**Point defects in crystals that contain iron: calculated maximum atomic spin moment and outward shift of the neighbours**

This table covers 11 point defects in crystals that contain iron. The columns give maximum atomic spin moment and outward shift of the neighbours, calculated with PBEsol using the unnamed code.

```
crystal     crystal structure                                                      defect  max. spin moment of an atom (μB)  mean outward shift of neighbours (Å)
Li2FeCl4                 Cmmm                         Fe-on-Li antisite, cell of 28 atoms                               3.3                                -0.071
FeNiB                    Ima2                          B-on-Ni antisite, cell of 24 atoms                               1.9                                -0.031
FeNi4Pd2Pt               P4mm  Ni vacancy (next to 4 Ni, 4 Pd and 4 Pt), cell of 31 atoms                               2.9                                -0.010
MnAlFe2               Heusler                         Fe-on-Mn antisite, cell of 32 atoms                               2.3                                -0.001
MgHfFe2Re2                 Pm                  Fe vacancy (site 1 of 3), cell of 35 atoms                               1.2                                -0.033
ThFe2SiC                 Cmcm                                Th vacancy, cell of 29 atoms                               0.5                                 0.025
FeCu2Se2S                P3m1                  Se vacancy (site 2 of 4), cell of 35 atoms                               2.6                                -0.671
Ti2MnFeO6                  R3                  Ti vacancy (site 2 of 2), cell of 39 atoms                               3.5                                 0.226
BiFeO3                    R3c                                Bi vacancy, cell of 39 atoms                               3.3                                 0.147
LiLa2FeO6                 R-3                         Fe-on-Li antisite, cell of 40 atoms                               3.3                                -0.061
MnFe2Ni5                 C222                  Ni vacancy (site 1 of 4), cell of 31 atoms                               3.0                                -0.026
```

- For the outward shift of the neighbours, the Se vacancy in FeCu2Se2S marks the low end of the table and the Ti vacancy in Ti2MnFeO6 the high end.
- No clear pattern links the maximum atomic spin moment to the outward shift of the neighbours in this set.
- The 3 crystals that contain oxygen have a mean outward shift of the neighbours of 0.104 Å. The others average -0.102 Å.